Calculated maximum gap near the Fermi level and change in volume per atom for point defects in crystals that contain phosphorus

Here are maximum gap near the Fermi level and change in volume per atom for 13 point defects in crystals that contain phosphorus. Every value was calculated with PBE, using CP2K.

```
crystal,crystal structure,defect,max. gap near the Fermi level (eV),change in volume (%)
Al2SbP,R3m,"Si-doped, cell of 28 atoms",0.4,-2.2
GaAlP2,R3m,14.3% Si,1.6,-0.9
Al3Ga2As3P2,Cm,16.7% Si,1.2,-0.1
AlIn2AsP2,I-4m2,"S-doped, cell of 30 atoms",0.7,0.2
Al4AsP3,P-4m2,"12.5% Ge, +1.5% biaxial strain in the (001) plane",1.2,0.5
Al2InAsP2,Imm2,"Sn-doped, cell of 30 atoms",1.0,0.6
Al2GaInP4,Pm,6.25% Ge,0.9,0.9
Zn2Sn2AsP3,C2,"8.33% S, −1% biaxial strain in the (010) plane",0.3,0.9
Ga3InP4,R3m,6.25% S,0.5,1.1
AlP,wurtzite,5.56% Sn,1.5,1.7
Al3As2P,I-4m2,"Sn-doped, cell of 30 atoms",1.5,1.8
Al2AsP,R3m,14.3% Sn,1.0,2.1
AlGaPN,P3m1,25% Pb,0.8,10.9
```

For Si-doped Al2SbP the change in volume per atom is −2.2 %, the smallest in the set, whereas AlGaPN with 25% Pb reaches 10.9 %, the largest. For these crystals, knowing the change in volume per atom tells you little about the maximum gap near the Fermi level.